How crystals of space group Cm compare: density and mean nearest-neighbour distance

The table lists 9 crystals of space group Cm. For each one it gives the density and mean nearest-neighbour distance. All values were calculated with PET-MAD-S 1.6 in UPET. Calculations like these cannot tell whether every one of these crystals can actually be made. Some exist only on paper.

| crystal | density (g/cm³) | mean nearest-neighbour distance (Å) |
|---|---|---|
| Cd5Te4Se | 5.638 | 2.782 |
| Mg3Zn2Cd4Se9 | 4.746 | 2.532 |
| AlGaIn4As5P | 5.118 | 2.531 |
| Al3Ga2InAs6 | 4.575 | 2.465 |
| Si3Ge5 | 4.269 | 2.393 |
| MgVAsO6 | 3.677 | 1.726 |
| MgCdTeS | 4.299 | 2.573 |
| Y3AlGaN5 | 5.727 | 2.144 |
| Ta5NbN3 | 14.346 | 2.151 |

The mean nearest-neighbour distance and the density show no clear link in this table. The mean nearest-neighbour distance ranges from 1.726 Å for MgVAsO6 up to 2.782 Å for Cd5Te4Se. Similar mean nearest-neighbour distance does not mean similar density. Y3AlGaN5 and Ta5NbN3 show this, with a mean nearest-neighbour distance of 2.144 Å and 2.151 Å but a density of 5.727 g/cm³ and 14.346 g/cm³.